**Electron affinity, minimum direct gap and ionisation energy of films that contain tin from calculation**

The table below lists the electron affinity, minimum direct gap and ionisation energy of 10 films that contain tin. I calculated all values with LDA in VASP. All structures come from an earlier relaxation with r2SCAN.

| crystal | crystal structure | film | electron affinity (eV) | minimum direct gap (eV) | ionisation energy (eV) |
|---|---|---|---|---|---|
| SnPbTe2(110) | P4/mmm | 12.7 Å | 3.86 | 0.72 | 4.575 |
| Sn3TeSe2(100) | Immm | 8.7 Å | 4.21 | 0.39 | 4.606 |
| Si3Sn(100) | P2/m | 5.7 Å, H-capped | 3.77 | 1.24 | 4.986 |
| GeSn(100) | Pmna | 4.3 Å, H-capped | 3.65 | 1.72 | 5.031 |
| ZnSn2O3(100) | C2/m | 8.9 Å | 3.26 | 2.06 | 5.161 |
| ZnSnAsP(010) | Cc | 8.1 Å | 4.67 | 0.91 | 5.222 |
| Sr2TiSnO6(100) | I4/m | 11.2 Å | 3.92 | 2.68 | 6.590 |
| Ge2SnO6(001) | C2/c | 7.9 Å | 6.46 | 1.11 | 7.455 |
| HfSnO4(110) | I4_1md | 4.8 Å | 5.77 | 2.31 | 8.071 |
| SnSiO4(110) | C222_1 | 15.4 Å | 6.02 | 2.76 | 8.583 |

A larger electron affinity usually goes with a higher ionisation energy here. The tendency does not hold for SnPbTe2(110) and ZnSn2O3(100). The electron affinity of SnPbTe2(110) is 3.86 eV and that of ZnSn2O3(100) is 3.26 eV, but the ionisation energy of SnPbTe2(110), 4.575 eV, is lower than the 5.161 eV of ZnSn2O3(100).